Table of formation energy, Poisson's ratio and shear modulus for crystals that contain rhodium

Calculations with SevenNet-0 in SevenNet supply the formation energy, Poisson's ratio and shear modulus of the 13 crystals that contain rhodium shown below.

| crystal | formation energy (eV/atom) | Poisson's ratio | shear modulus (GPa) |
|---|---|---|---|
| TiRhAs (half-Heusler) | -0.8523 | 0.42 | 26.2 |
| AlRhRu (Pmmm) | 0.0810 | 0.41 | 35.1 |
| PtRhRu2 (P3m1) | 0.0611 | 0.41 | 51.3 |
| LiYRhSb (F-43m) | -0.7886 | 0.41 | 22.0 |
| Co7Rh3Ru2 (P321) | 0.1003 | 0.40 | 49.8 |
| Co2Rh3Ru7 (P-62m) | 0.1094 | 0.40 | 46.3 |
| TaRh6Mo (P-6m2) | -0.4459 | 0.39 | 57.4 |
| TiCo3Rh3W (P-4m2) | -0.3119 | 0.39 | 48.5 |
| Al5Co2Rh3 (C2/m) | -0.9071 | 0.39 | 42.5 |
| NiCu2Rh2 (Immm) | 0.0482 | 0.37 | 55.3 |
| CoNiRh (P3m1) | 0.0765 | 0.36 | 71.3 |
| Co2Rh (CdI2 type) | 0.0574 | 0.36 | 68.3 |
| Co3Rh (Cmc2_1) | 0.0329 | 0.35 | 57.1 |

As a rule, the Poisson's ratio and the shear modulus move in opposite directions in this table, although individual crystals may depart from this. The tendency does not hold for PtRhRu2 and Al5Co2Rh3. With a Poisson's ratio of 0.41, PtRhRu2 lies above Al5Co2Rh3 at 0.39, yet the shear modulus of PtRhRu2 is higher, with 51.3 GPa against 42.5 GPa.